The table below lists the maximum atomic spin moment, mean nearest-neighbour distance and work function of 18 films that contain cobalt, all calculated with PBEsol in Quantum ESPRESSO.

```
crystal         crystal structure                     film  max. spin moment of an atom (μB)  mean nearest-neighbour distance (Å)  work function (eV)
Co3Ru(0001)              P6_3/mmc                    8.0 Å                             1.575                                2.438                 5.1
Mn2Co3Ni3(111)                  –   8 Å, Co at the surface                             3.195                                2.455                 5.1
FeCoPt2(110)                    –   8 Å, Co at the surface                             2.984                                2.540                 5.1
CoNiPt(010)                  Imm2                    7.2 Å                             2.017                                2.472                 5.0
Fe2CoPt(110)                 Pmmm                    4.2 Å                             2.940                                2.387                 4.9
CoCu2(001)                 I4/mmm                    5.5 Å                             1.677                                2.449                 4.9
Fe3CoRu(100)                    –  11 Å, Ru at the surface                             2.554                                2.400                 4.8
Fe2CoNi(110)                    –   8 Å, Ni at the surface                             2.960                                2.397                 4.8
TiCoO3(0001)                  R-3                    9.2 Å                             2.410                                1.879                 4.8
CoSi2(110)                 P4/mmm                    9.5 Å                             0.000                                2.268                 4.8
CoPd(10-10)                  R-3m                    5.3 Å                             2.052                                2.452                 4.8
FeCoB2(010)                Pmc2_1                    7.8 Å                             2.068                                1.907                 4.8
MnBe2Co(110)              Heusler                    3.7 Å                             3.076                                2.223                 4.7
Co2Pd7(311)                     –  10 Å, Co at the surface                             2.190                                2.565                 4.6
AlFe2Co(110)                    –   8 Å, Al at the surface                             2.551                                2.411                 4.5
CoRh(11-20)               WC type                    7.9 Å                             2.113                                2.452                 4.5
CoAg(11-20)               WC type                    5.3 Å                             1.843                                2.405                 4.4
Al3Co(11-20)                 R-3m                    8.4 Å                             1.067                                2.464                 4.1
```

Maximum atomic spin moment and work function show no clear connection in this set of crystals. Of all the crystals here, CoSi2(110) has the smallest maximum atomic spin moment, 0.000 μB, and Mn2Co3Ni3(111) the largest, 3.195 μB.